Below are mean nearest-neighbour distance and density of 8 crystals of space group R-3m. The values come from PBE calculations run in VASP. Mean atomic mass is not a calculated result. It follows from the formula.

```
crystal  mean atomic mass (u)  mean nearest-neighbour distance (Å)  density (g/cm³)
AgAu4                     179                               2.9175            16.62
ZnAu4                     171                               2.8106            16.32
IrRu                      147                               2.7141            17.22
Zn6AlSb                    68                               2.6725             6.17
Zr3TaC4                    63                               2.3057             8.32
MnZn3                      63                               2.6731             7.26
Al4Cu                      34                               2.6998             3.69
Mg6ZnS7                    31                               2.5998             2.93
```

- Mean nearest-neighbour distance is largest for AgAu4, at 2.9175 Å, and smallest for Zr3TaC4, at 2.3057 Å.
- Mean nearest-neighbour distance and mean atomic mass tend to rise together: where mean nearest-neighbour distance is larger, mean atomic mass is usually higher.
- Al4Cu and Zn6AlSb go against this tendency. Al4Cu has the larger mean nearest-neighbour distance (2.6998 Å against 2.6725 Å), yet its mean atomic mass is lower: 34 u against 68 u.
- IrRu and Al4Cu have nearly the same mean nearest-neighbour distance (2.7141 Å, 2.6998 Å) but clearly different mean atomic mass (147 u, 34 u).

With PBE, volumes usually come out slightly above measured values, and densities slightly below.